# Crystals that contain molybdenum: longitudinal speed of sound, transverse speed of sound and Poisson's ratio

The table gives longitudinal speed of sound, transverse speed of sound and Poisson's ratio of 9 crystals that contain molybdenum. These are calculated values, obtained with MACE-MPA-0 in MACE. Mean atomic mass comes from the chemical formula, not from the calculations.

```
crystal	structure	mean atomic mass (u)	longitudinal speed of sound (km/s)	transverse speed of sound (km/s)	Poisson's ratio
MoSiGe	C2/m	65.6	7.17	4.44	0.1897
Mo2AsP	Pmn2_1	74.4	6.71	3.76	0.2699
Pd3Rh5Mo	Imm2	103.3	5.55	2.95	0.3021
Cr3MoN2	Imm2	46.7	6.40	3.29	0.3199
Ta2Co7Mo4	R3m	89.1	5.44	2.79	0.3219
TiTaMo2	P2/m	105.2	5.33	2.53	0.3554
ZrMoN2	R-3m	53.8	6.34	2.97	0.3599
ReW6Mo	Pmmm	173.2	4.90	2.25	0.3659
Cd2MoC2	Imm2	69.0	4.11	1.83	0.3763
```

Ranking by transverse speed of sound gives the same ranking as by longitudinal speed of sound, without exception. MoSiGe has the highest transverse speed of sound in the table, at 4.44 km/s. Cd2MoC2 has the lowest, at 1.83 km/s.